Computed volume per atom and density for a set of crystals of the NiAs type

This table contains calculated volume per atom and density for 13 crystals of the NiAs type. Method: optB88-vdW. Code: CP2K 2026.2. The mean atomic mass is not a calculated result. It follows from the chemical formula.

```
crystal	mean atomic mass (u)	volume per atom (Å³)	density (g/cm³)
SiGe	50.4	19.321	4.328
GaP	50.3	17.869	4.679
VP	41.0	13.597	5.002
ZrC	51.6	13.194	6.497
NbS	62.5	15.767	6.580
VAs	62.9	15.646	6.679
ZrN	52.6	12.270	7.121
NbN	53.5	10.778	8.236
PdGe	89.5	17.782	8.360
MoC	54.0	10.395	8.623
MoN	55.0	10.331	8.837
TcN	55.5	9.791	9.490
TaN	97.5	10.808	14.977
```

Crystals with a larger volume per atom tend to have a lower density. Counter to this, PdGe combines a larger volume per atom than ZrC (17.782 Å³ against 13.194 Å³) with a higher density (8.360 g/cm³ against 6.497 g/cm³). The higher density of PdGe compared with ZrC, in spite of a larger volume per atom, is due to heavier atoms. The mean atomic mass is 89.5 u in PdGe and 51.6 u in ZrC. For the 5 members that contain nitrogen, the mean volume per atom is 10.796 Å³. For all other members it is 15.446 Å³.